For this table we calculated the surface energy and work function of 13 films that contain platinum, using r2SCAN as implemented in VASP.

| crystal | crystal structure | film | surface energy (J/m²) | work function (eV) |
|---|---|---|---|---|
| NiPtRu2(110) | Pmmm | 8.7 Å | 2.146 | 5.294 |
| NiPtGe2(100) | Pmn2_1 | 3.6 Å | 1.012 | 5.074 |
| Pt2SiGe(100) | Pmn2_1 | 3.6 Å | 0.979 | 5.007 |
| BaPt4Si4(100) | I4/m | 4.2 Å | 1.172 | 4.524 |
| Mg2TaPt3(110) | P4/mmm | 8.1 Å | 1.907 | 4.481 |
| HgPt3(111) | Cu3Au type | 4.6 Å | 1.214 | 5.163 |
| AlPt(110) | CsCl type | 8.6 Å | 1.056 | 4.785 |
| Al3NiCuPt(110) | P4mm | 4.2 Å | 1.327 | 4.856 |
| PtTe(10-10) | NiAs type | 14.6 Å | 0.399 | 4.794 |
| Mg2Pt(101) | I4/mcm | 18.9 Å | 1.231 | 3.891 |
| PdPtSi2(010) | P2_1/m | 7.1 Å | 1.539 | 4.870 |
| PtAs(10-10) | NiAs type | 10.1 Å | 0.638 | 4.944 |
| PtO2(001) | Pnnm | 4.7 Å | 2.679 | 5.577 |

For these crystals, work function and surface energy vary largely independently of each other.